Using the unnamed code with PBE, the minimum direct gap and mean nearest-neighbour distance were calculated for 7 single layers that contain sulfur. The table shows the results.

```
crystal        minimum direct gap (eV)  mean nearest-neighbour distance (Å)
MgSnP2S6                          2.38                                 2.20
Au2SO4                            2.15                                 1.66
W3Se5S                            1.59                                 2.50
Bi4SeS5                           1.32                                 2.63
Zn3SnSe2S2                        1.31                                 2.45
Bi2As2Te2SeS3                     0.70                                 2.67
In2Sb2Te5S                        0.66                                 2.84
```

In most cases, a crystal with a larger minimum direct gap has a smaller mean nearest-neighbour distance. Compare MgSnP2S6 with Au2SO4. The minimum direct gap of MgSnP2S6 is larger (2.38 eV against 2.15 eV), while its mean nearest-neighbour distance is larger (2.20 Å against 1.66 Å). For the mean nearest-neighbour distance, the extremes are In2Sb2Te5S at 2.84 Å and Au2SO4 at 1.66 Å.